**Calculated density and mean nearest-neighbour distance of crystals that contain rhenium**

This table covers 10 crystals that contain rhenium. Their density and mean nearest-neighbour distance were calculated with SevenNet-l3i5 using SevenNet 0.13.0. Mean atomic masses in the table come directly from the formulas, not from the calculations.

\begin{tabular}{lrrr}
\hline
crystal & mean atomic mass (u) & density (g/cm³) & mean nearest-neighbour distance (Å) \\
\hline
K2ReBr6 (Fm-3m) & 83 & 4.08 & 2.810 \\
BaSrLiReO6 (F-43m) & 51 & 6.41 & 2.122 \\
Be4GaRe (F-43m) & 49 & 8.05 & 2.238 \\
Cd2Re2O7 (Fd-3m) & 64 & 8.42 & 2.034 \\
ZnRePb2O6 (Fm-3m) & 76 & 9.63 & 2.132 \\
InRePb2O6 (Fm-3m) & 81 & 9.65 & 2.177 \\
LuRe2SiC (Cmcm) & 117 & 12.64 & 2.199 \\
RuRe5 (P-62m) & 172 & 19.15 & 2.749 \\
Re2W3 (R-3m) & 185 & 19.53 & 2.705 \\
ReW (CsCl type) & 185 & 19.82 & 2.721 \\
\hline
\end{tabular}

A higher density goes, on the whole, with a higher mean atomic mass. Cd2Re2O7 runs against this tendency: its density of 8.42 g/cm³ is higher than that of K2ReBr6 (4.08 g/cm³), yet its mean atomic mass, 64 u, is lower than the 83 u of K2ReBr6. The lower density of K2ReBr6 compared with Cd2Re2O7, despite its heavier atoms, comes from the volume per atom, which is 33.659 Å³ for K2ReBr6 and 12.710 Å³ for Cd2Re2O7. Since density is the mean atomic mass divided by this volume, the volume difference decides the result. Between K2ReBr6, at 4.08 g/cm³, and ReW, at 19.82 g/cm³, lie all other densities of the table.